For 9 films with (0001) faces, we calculated the band gap and ionisation energy with PBE+D3, running CP2K. Here is what came out. The crystal structures were relaxed beforehand with PBEsol.

| crystal | crystal structure | film | band gap (eV) | ionisation energy (eV) |
|---|---|---|---|---|
| GeO2(0001) | P3_221 | 5.7 Å | 1.900 | 8.07 |
| In2O3(0001) | R-3c | 4.9 Å | 1.275 | 5.65 |
| La2O3(0001) | P-3m1 | 12.1 Å | 4.080 | 5.49 |
| InCu3O2(0001) | R-3m | 6.5 Å | 0.913 | 4.83 |
| GaInO3(0001) | R-3 | 9.4 Å | 1.935 | 6.47 |
| CdSnO3(0001) | R-3 | 10.0 Å | 1.734 | 6.55 |
| Ge3N4(0001) | P6_3/m | 4.6 Å | 0.415 | 6.11 |
| Al2O3(0001) | R-3c | 4.3 Å | 3.520 | 5.65 |
| Ga2O3(0001) | R-3c | 6.7 Å | 3.139 | 7.28 |

The ionisation energy and the band gap don't seem to be connected in any clear way here. The ionisation energy is highest for GeO2(0001) and lowest for InCu3O2(0001), with values of 8.07 eV and 4.83 eV.